The density of states near the Fermi level, mean nearest-neighbour distance and density shown in the table for 12 crystals that contain arsenic are not measured but computed, using PBEsol as implemented in VASP. The mean atomic mass given in the table is not a result of the calculations but follows directly from the chemical formula.

```
crystal                DOS within 0.2 eV of the Fermi level (states/eV per atom)  mean atomic mass (u)  mean nearest-neighbour distance (Å)  density (g/cm³)
Al2B3AsN4 (Cm)                                                              0.08                 21.73                                1.668            4.015
Sr2Ti2As2OF2 (I4/mmm)                                                       0.42                 52.76                                2.356            5.067
LiZrSiAs (P4/nmm)                                                           0.20                 50.29                                2.602            5.130
SrZn2SbAs (P3m1)                                                            0.04                 83.01                                2.706            5.708
YAs (rock salt)                                                             0.12                 81.91                                2.876            5.721
In2BAs3 (Imm2)                                                              0.03                 77.54                                2.275            5.723
AlGa3Bi2As2 (Cmm2)                                                          0.05                100.49                                2.555            6.179
AsTe2 (CdI2 type)                                                           0.62                110.04                                2.910            6.754
AlNi2As (Pmc2_1)                                                            0.35                 54.82                                2.337            6.990
NaHgAs (P4/nmm)                                                             0.17                 99.50                                2.876            7.004
In4Sb3As (Cmmm)                                                             0.52                112.44                                3.083            7.463
Co2AsP (P-6m2)                                                              0.59                 55.94                                2.310            7.505
```

On the whole, the mean atomic mass and the mean nearest-neighbour distance rise together: where the mean atomic mass is higher, the mean nearest-neighbour distance is mostly larger too, with some exceptions. In2BAs3 and LiZrSiAs run against this tendency. In2BAs3 has the higher mean atomic mass (77.54 u against 50.29 u), while its mean nearest-neighbour distance of 2.275 Å is smaller than the 2.602 Å of LiZrSiAs. Another case runs against the tendency too. The mean atomic mass of AlGa3Bi2As2 is higher than that of YAs, 100.49 u as against 81.91 u, but AlGa3Bi2As2 shows a smaller mean nearest-neighbour distance, 2.555 Å as opposed to 2.876 Å. The mean nearest-neighbour distance ranges from 1.668 Å for Al2B3AsN4 up to 3.083 Å for In4Sb3As, so these two crystals mark the smallest and the largest mean nearest-neighbour distance in the table.